Defect formation energy, maximum shift of a host atom and gap between filled and empty levels for a set of point defects in crystals that contain nitrogen

Listed below are 8 point defects in crystals that contain nitrogen with their defect formation energy, maximum shift of a host atom and gap between filled and empty levels. These are calculated values, obtained with r2SCAN in the unnamed code.

```
crystal      crystal structure                                               defect  defect formation energy (eV)  max. shift of a host atom (Å)  gap between filled and empty levels (eV)
Ga3InN4                 P6_3mc                  Ga-on-In antisite, cell of 48 atoms                         -1.13                          0.155                                     1.579
Al5GaAs3P2N                 Cm                    Ga interstitial, cell of 37 atoms                          1.57                          0.751                                     0.000
Si3Ge3N8                    Cc    Si-on-Ge antisite (site 1 of 3), cell of 28 atoms                         -2.44                          0.092                                     3.974
AlGaIn2N4                  I-4                          N vacancy, cell of 31 atoms                          3.14                          0.226                                     0.000
ScAlN2                  P4/mmm  N vacancy (next to 2 Al and 4 Sc), cell of 31 atoms                          4.17                          0.123                                     0.000
Sc3Al2InN6                P4mm                  Al-on-In antisite, cell of 48 atoms                         -3.05                          0.134                                     0.661
Sc4Al3InN8                C2/m                     H interstitial, cell of 49 atoms                          1.78                          0.248                                     0.000
Sc4In3N7                  C2/m    In-on-Sc antisite (site 1 of 2), cell of 28 atoms                          4.51                          0.072                                     2.038
```

The maximum shift of a host atom and the gap between filled and empty levels tend to move in opposite directions: crystals with a larger maximum shift of a host atom mostly show a smaller gap between filled and empty levels. This does not hold for the Ga-on-In antisite in Ga3InN4 and the N vacancy in ScAlN2. The maximum shift of a host atom of the Ga-on-In antisite in Ga3InN4 is larger, at 0.155 Å against 0.123 Å, but its gap between filled and empty levels is larger, at 1.579 eV against 0.000 eV. Averaged over the 5 crystals that contain aluminium, the gap between filled and empty levels is 0.132 eV. For the remaining crystals it is 2.530 eV.